# Germanium vacancies, with outward shift of the neighbours and maximum shift of a host atom

This table holds calculated outward shift of the neighbours and maximum shift of a host atom for 9 germanium vacancies. The method is Tersoff, and the program is LAMMPS 22 Jul 2025.

```json
[
  {"crystal": "SiGe4", "crystal structure": "R-3m", "defect": "Ge vacancy (site 2 of 4), cell of 29 atoms", "mean outward shift of neighbours (Å)": 0.10, "max. shift of a host atom (Å)": 0.118},
  {"crystal": "Si11Ge3", "crystal structure": "R3m", "defect": "Ge vacancy (next to 4 Ge), cell of 41 atoms", "mean outward shift of neighbours (Å)": 0.06, "max. shift of a host atom (Å)": 0.137},
  {"crystal": "Si7Ge", "crystal structure": "P-43m", "defect": "Ge vacancy, cell of 31 atoms", "mean outward shift of neighbours (Å)": 0.20, "max. shift of a host atom (Å)": 0.205},
  {"crystal": "Si5Ge", "crystal structure": "Pm", "defect": "Ge vacancy (site 2 of 2), cell of 23 atoms", "mean outward shift of neighbours (Å)": 0.15, "max. shift of a host atom (Å)": 0.197},
  {"crystal": "SiGe7", "crystal structure": "Cmm2", "defect": "Ge vacancy (site 4 of 5), cell of 31 atoms", "mean outward shift of neighbours (Å)": 0.10, "max. shift of a host atom (Å)": 0.120},
  {"crystal": "SiGe", "crystal structure": "wurtzite", "defect": "Ge vacancy, cell of 47 atoms", "mean outward shift of neighbours (Å)": 0.17, "max. shift of a host atom (Å)": 0.173},
  {"crystal": "Si4Ge", "crystal structure": "Cm", "defect": "Ge vacancy (site 2 of 2), cell of 29 atoms", "mean outward shift of neighbours (Å)": 0.18, "max. shift of a host atom (Å)": 0.230},
  {"crystal": "SiGe15", "crystal structure": "P3m1", "defect": "Ge vacancy (site 6 of 15), cell of 47 atoms", "mean outward shift of neighbours (Å)": 0.14, "max. shift of a host atom (Å)": 0.208},
  {"crystal": "SiGe2", "crystal structure": "Imm2", "defect": "Ge vacancy (next to 4 Ge), cell of 29 atoms", "mean outward shift of neighbours (Å)": 0.13, "max. shift of a host atom (Å)": 0.143}
]
```

The outward shift of the neighbours ranges from 0.06 Å for the Ge vacancy in Si11Ge3 up to 0.20 Å for the Ge vacancy in Si7Ge. Crystals with a larger outward shift of the neighbours mostly have a larger maximum shift of a host atom too. The Ge vacancy in SiGe15 and the Ge vacancy in SiGe are one counterexample. The outward shift of the neighbours of the Ge vacancy in SiGe (0.17 Å) is larger than that of the Ge vacancy in SiGe15 (0.14 Å), but the maximum shift of a host atom of the Ge vacancy in SiGe (0.173 Å) is smaller than that of the Ge vacancy in SiGe15 (0.208 Å).